## Calculated minimum direct gap and electron affinity of films that contain arsenic

Each row of the table is one of 10 films that contain arsenic. The columns give minimum direct gap and electron affinity, calculated with PBEsol and the program GPAW.

| crystal | crystal structure | film | minimum direct gap (eV) | electron affinity (eV) |
|---|---|---|---|---|
| BiAs(11-20) | R3m | 16.7 Å | 0.418 | 4.47 |
| GaInBAs3(11-20) | P3m1 | 5.8 Å | 0.509 | 4.27 |
| InBAsP(100) | Pmn2_1 | 5.5 Å | 0.544 | 4.77 |
| InAs(110) | – | 13 Å, As at the surface | 0.553 | 4.30 |
| Ga3Sb2As(11-20) | P3m1 | 8.5 Å | 0.931 | 4.01 |
| Ga2In2SbAs3(010) | Cm | 8.5 Å | 0.946 | 3.95 |
| In3AsP2(11-20) | P3m1 | 8.4 Å | 1.121 | 4.01 |
| Al2Ga3Sb3As2(010) | Cm | 4.2 Å | 1.411 | 3.77 |
| LiBeAs(100) | P4/nmm | 14.9 Å | 1.472 | 2.99 |
| Ga3InSbAs3(010) | Cm | 4.2 Å | 1.643 | 3.71 |

A tendency appears when we sort by the electron affinity. As the electron affinity becomes larger, the minimum direct gap mostly becomes smaller. InBAsP(100) and BiAs(11-20) run against this tendency. Although InBAsP(100) has the larger electron affinity (4.77 eV, compared with 4.47 eV for BiAs(11-20)), its minimum direct gap of 0.544 eV is larger than the 0.418 eV of BiAs(11-20). The electron affinity ranges from 2.99 eV for LiBeAs(100) to 4.77 eV for InBAsP(100). So InBAsP(100) has the largest value, and LiBeAs(100) has the smallest.